For 10 crystals of space group P-43m, band gap, density and lattice parameter a were calculated with revPBE in SIESTA 5.4.2. The table sums up what came out. The average atomic mass needs no calculation of this kind, since the formula fixes it.

| crystal | band gap (eV) | density (g/cm³) | a (Å) | mean atomic mass (u) |
|---|---|---|---|---|
| AlGa3Sb4 | 0.0 | 4.80 | 6.301 | 90.4 |
| Al3GaSb4 | 0.5 | 4.27 | 6.284 | 79.7 |
| SiGe4Sn3 | 0.0 | 4.83 | 6.143 | 84.3 |
| Cu3AgCl4 | 0.8 | 4.03 | 5.661 | 55.0 |
| AlBi3N4 | 0.0 | 7.73 | 5.343 | 88.7 |
| Y3GaN4 | 0.5 | 4.79 | 5.143 | 49.1 |
| Y3AlN4 | 0.7 | 4.41 | 5.087 | 43.7 |
| Hf3SiO8 | 4.2 | 8.89 | 5.055 | 57.6 |
| GaIn3N4 | 0.0 | 6.29 | 4.989 | 58.8 |
| GaAl3N4 | 3.4 | 3.88 | 4.456 | 25.8 |

Sorting by mean atomic mass mostly sorts by lattice parameter a as well: crystals with a higher mean atomic mass generally show a larger lattice parameter a. GaIn3N4 goes against this: its mean atomic mass is higher than that of Y3GaN4 (58.8 u against 49.1 u), yet its lattice parameter a is smaller (4.989 Å against 5.143 Å). A further case is AlBi3N4. With 88.7 u, it has the higher mean atomic mass compared with 79.7 u for Al3GaSb4, yet its lattice parameter a of 5.343 Å is smaller than the 6.284 Å found for Al3GaSb4. The lattice parameter a is largest for AlGa3Sb4, at 6.301 Å, and smallest for GaAl3N4, at 4.456 Å. Crystals that contain nitrogen (5 of them) average 5.004 Å in lattice parameter a, compared with 5.889 Å for the remainder.

One thing to remember: calculated with revPBE, band gaps are usually smaller than measured. Keep in mind that revPBE tends to overestimate volumes a little, which makes densities a little too low.